**Crystals of space group I4_1/amd: formation energy and density**

For this part of the report, 10 crystals of space group I4_1/amd were calculated with PET-OMAD-S in UPET 0.3.1, and their formation energy and density are given in the table.

```
crystal     formation energy (eV/atom)  density (g/cm³)
ZrS2                            -1.495             3.78
HfTiC2                          -0.917             9.32
TiTaC2                          -0.892            10.07
TiNbC2                          -0.823             6.53
LaSi2                           -0.625             5.16
BaSrAg4As4                      -0.471             7.17
CaSi2                           -0.430             2.67
Bi2Se                           -0.151             8.81
NbW                             -0.021            13.92
SiGe2                            0.010             4.42
```

NbW came out with the highest density, 13.92 g/cm³, and CaSi2 with the lowest density, 2.67 g/cm³. Across the table, the density did not follow the formation energy in any clear way. The 3 crystals that contain silicon had a mean density of 4.08 g/cm³, while the mean for the remaining crystals was 8.51 g/cm³.